Point defects in crystals that contain selenium compared by outward shift of the neighbours, defect formation energy and density of states near the Fermi level

Given: the outward shift of the neighbours, defect formation energy and density of states near the Fermi level of 7 point defects in crystals that contain selenium, as calculated with r2SCAN in the unnamed code.

| crystal | crystal structure | defect | mean outward shift of neighbours (Å) | defect formation energy (eV) | DOS within 0.4 eV of the Fermi level (states/eV per atom) |
|---|---|---|---|---|---|
| In5CuSe8 | F-43m | Cu-on-Se antisite (next to 1 Cu and 3 In), cell of 28 atoms | 0.02 | 3.3 | 0.187 |
| Cu6SeS5 | P3m1 | Cu vacancy (site 1 of 6), cell of 35 atoms | -0.09 | 0.5 | 0.371 |
| TaMo3Se8 | – | Se vacancy (site 2 of 4), sheet, cell of 35 atoms | -0.01 | 3.0 | 0.419 |
| TaWSe4 | – | W vacancy, sheet, cell of 35 atoms | 0.03 | 4.1 | 0.450 |
| MgCd3Se4 | R-3m | Cd vacancy (site 1 of 2), cell of 31 atoms | 0.04 | 2.9 | 0.479 |
| AgSe | zinc blende | Se-on-Ag antisite, cell of 32 atoms | -0.05 | 0.2 | 0.732 |
| Sc8Se | P-62m | Sc vacancy (13-fold site), cell of 26 atoms | -0.01 | 1.8 | 1.141 |

Crystals with a higher defect formation energy mostly have a larger outward shift of the neighbours. Compare the Cu-on-Se antisite in In5CuSe8 and the Cd vacancy in MgCd3Se4: the Cu-on-Se antisite in In5CuSe8 has the higher defect formation energy (3.3 eV, 2.9 eV), but the smaller outward shift of the neighbours (0.02 Å, 0.04 Å). The Cd vacancy in MgCd3Se4 has the largest outward shift of the neighbours in the table, 0.04 Å. The Cu vacancy in Cu6SeS5 has the smallest outward shift of the neighbours, -0.09 Å.

Defect energies here are for neutral defects, with atoms exchanged with the pure elements.